Included here are 13 crystals of three elements, each with its elastic constant C13 and density. The calculations were carried out in the unnamed plane-wave code at the rVV10 level.

| crystal | C13 (GPa) | density (g/cm³) |
|---|---|---|
| B6PN5 (R32) | −0.7 | 2.182 |
| Si2SeS3 (P-3m1) | 10.5 | 3.264 |
| GeSn3I8 (R-3m) | 11.3 | 4.936 |
| NbMoS4 (P-6m2) | 11.7 | 4.550 |
| NbRuS4 (P-6m2) | 12.1 | 4.663 |
| GaInSe2 (P6_3mc) | 13.4 | 5.036 |
| WMo3Te8 (P-6m2) | 14.2 | 7.766 |
| Mo4Te5S3 (P3m1) | 14.8 | 6.670 |
| Ge4Te3Se (R-3m) | 15.0 | 5.388 |
| ZrSn3Se8 (P-3m1) | 17.4 | 5.563 |
| CrCo2S4 (P-42m) | 20.1 | 3.724 |
| BaSnO2 (P4mm) | 43.1 | 6.280 |
| PtTeO (P3m1) | 69.6 | 10.790 |

The values of density span from 2.182 g/cm³ (B6PN5) up to 10.790 g/cm³ (PtTeO). Sorting the table by elastic constant C13 shows that the density is mostly higher where the elastic constant C13 is higher, though not in every case. The trend does not hold for CrCo2S4 and GaInSe2. Although CrCo2S4 has the higher elastic constant C13 of the two (20.1 GPa versus 13.4 GPa), its density of 3.724 g/cm³ is lower than that of GaInSe2 (5.036 g/cm³). Splitting the table, the 4 crystals that contain tellurium average 7.653 g/cm³ in density, and the remainder 4.466 g/cm³.